## Computed bulk modulus, elastic constant C11 and elastic constant C13 for a set of crystals of space group P6_3/mmc

Below we give the bulk modulus, elastic constant C11 and elastic constant C13 for 8 crystals of space group P6_3/mmc, as calculated with EAM in LAMMPS.

```json
[
  {"crystal": "Pd", "bulk modulus (GPa)": 193.6, "C11 (GPa)": 274, "C13 (GPa)": 141},
  {"crystal": "Au", "bulk modulus (GPa)": 166.3, "C11 (GPa)": 210, "C13 (GPa)": 135},
  {"crystal": "Ni2Mo", "bulk modulus (GPa)": 156.6, "C11 (GPa)": 251, "C13 (GPa)": 107},
  {"crystal": "Ag3Pt", "bulk modulus (GPa)": 136.4, "C11 (GPa)": 204, "C13 (GPa)": 88},
  {"crystal": "TiAg3", "bulk modulus (GPa)": 109.8, "C11 (GPa)": 156, "C13 (GPa)": 73},
  {"crystal": "Ag", "bulk modulus (GPa)": 104.1, "C11 (GPa)": 151, "C13 (GPa)": 71},
  {"crystal": "CoCu3", "bulk modulus (GPa)": 133.1, "C11 (GPa)": 220, "C13 (GPa)": 69},
  {"crystal": "Mg", "bulk modulus (GPa)": 37.4, "C11 (GPa)": 66, "C13 (GPa)": 18}
]
```

A higher elastic constant C13 mostly goes with a higher bulk modulus in this set. TiAg3 and CoCu3 illustrate a departure: the elastic constant C13 is 73 GPa for TiAg3 and 69 GPa for CoCu3, but the bulk modulus of TiAg3 (109.8 GPa) is lower than that of CoCu3 (133.1 GPa). Pd has the highest bulk modulus in the table (193.6 GPa), and Mg has the lowest bulk modulus (37.4 GPa).